**Crystals of space group P4/mmm: Poisson's ratio, Debye temperature, basal-plane product of resistivity and mean free path and c-axis Drude plasma energy**

For 7 crystals of space group P4/mmm, the Poisson's ratio, Debye temperature, basal-plane product of resistivity and mean free path and c-axis Drude plasma energy listed here come from calculations with PBEsol, carried out in VASP 6.6.1.

```
crystal,Poisson's ratio,elastic Debye temperature (K),basal-plane product of resistivity and mean free path (×10⁻¹⁶ Ω m²),c-axis Drude plasma energy (eV)
RhRu,0.24,554.3,3.673,9.6
TiNbCN,0.23,824.3,7.225,7.5
Ti2CuW,0.34,339.0,7.864,4.6
MgTaPt2,0.27,328.3,12.175,6.1
AlRh2Mo,0.26,524.0,12.571,4.9
AlRh2W,0.26,475.6,13.441,5.2
WMoSi4,0.17,673.5,55.657,2.9
```

The highest Debye temperature in the table belongs to TiNbCN, at 824.3 K, while MgTaPt2 sits at the other end with 328.3 K. In most cases, the crystals with the higher Poisson's ratio turn out to be the ones with the lower Debye temperature. Not every crystal follows suit. Although TiNbCN exceeds WMoSi4 in Poisson's ratio, with 0.23 against 0.17, its Debye temperature of 824.3 K is higher than that of WMoSi4, which is 673.5 K.